# Elastic constant C13, elastic constant C44 and Young's modulus for a set of crystals that contain niobium

This table records the elastic constant C13, elastic constant C44 and Young's modulus calculated for 9 crystals that contain niobium. UPET was used with PET-OMAD-S throughout.

```
crystal    structure  C13 (GPa)  C44 (GPa)  Young's modulus (GPa)
NbW2CN2        P-6m2     211.74        209                  511.2
HfNbB4        P6/mmm     158.87        229                  464.5
TaNb5N6        P-62m     181.93        193                  435.9
Ta3Nb2VN6       P321     154.88        188                  413.6
Nb4C5           I4/m      88.84        139                  405.4
Nb4CN2        I4/mmm     141.87         99                  309.6
NbW4            R-3m     197.11        104                  274.2
Li2NbSbO6        R-3     104.09         92                  213.4
NbGaGeC          R3m     104.87          6                   46.3
```

The highest Young's modulus in the table, 511.2 GPa, was found for NbW2CN2. The lowest, 46.3 GPa, was found for NbGaGeC. The elastic constant C44 tended to follow the Young's modulus. Crystals whose Young's modulus was higher generally showed a higher elastic constant C44. The tendency did not hold for NbW2CN2 and HfNbB4. NbW2CN2 had a Young's modulus of 511.2 GPa and an elastic constant C44 of 209 GPa, while HfNbB4 had 464.5 GPa and 229 GPa, so the higher Young's modulus came with the lower elastic constant C44. A mean Young's modulus of 417.6 GPa was found for the 4 crystals that contain nitrogen, compared with 280.8 GPa for the remaining ones.